### Birefringence and entropy at 298 K of crystals that contain oxygen

The table below lists the birefringence and entropy at 298 K of 20 crystals that contain oxygen, all calculated with PBEsol in VASP.

| crystal | structure | birefringence, extraordinary less ordinary index | entropy at 298 K (J/(K·mol of atoms)) |
|---|---|---|---|
| RbTcO4 | I4_1/a | 0.028 | 29.7 |
| Ba2SnO4 | I4/mmm | 0.031 | 27.9 |
| MoPbO4 | I4_1/a | -0.107 | 26.6 |
| CaMo2PbO8 | I-4 | -0.056 | 23.7 |
| NaInO2 | R-3m | -0.234 | 22.0 |
| KTaO3 | cubic perovskite | 0.000 | 21.9 |
| TiCd2SnO6 | R3 | -0.139 | 21.6 |
| BaTiO3 | R3m | -0.101 | 21.5 |
| KNbO3 | R3m | -0.088 | 20.7 |
| YVO4 | I4_1/amd | 0.210 | 19.2 |
| MgZnO2 | P4/mmm | 0.002 | 18.8 |
| ZrO2 | P4_2/nmc | -0.126 | 18.3 |
| Y2AsPO8 | I-4m2 | 0.121 | 17.5 |
| SrAs2O6 | P-31m | -0.181 | 17.2 |
| ZrGeO4 | I4_1/a | -0.061 | 16.1 |
| MgZnGe2O6 | R3 | -0.064 | 16.0 |
| ZrHfSi2O8 | I-4m2 | 0.057 | 14.8 |
| SiO2 | I-42d | 0.003 | 14.3 |
| ScAlO3 | R3c | -0.065 | 13.8 |
| SiGeO4 | I4_1md | 0.069 | 11.2 |

If we compare the birefringence with the entropy at 298 K, no clear pattern emerges from these crystals. Among the crystals, 3 contain silicon. Their mean entropy at 298 K is 13.4 J/(K·mol of atoms), against 20.7 J/(K·mol of atoms) for the others. The entropy at 298 K ranges from 11.2 J/(K·mol of atoms) for SiGeO4 up to 29.7 J/(K·mol of atoms) for RbTcO4.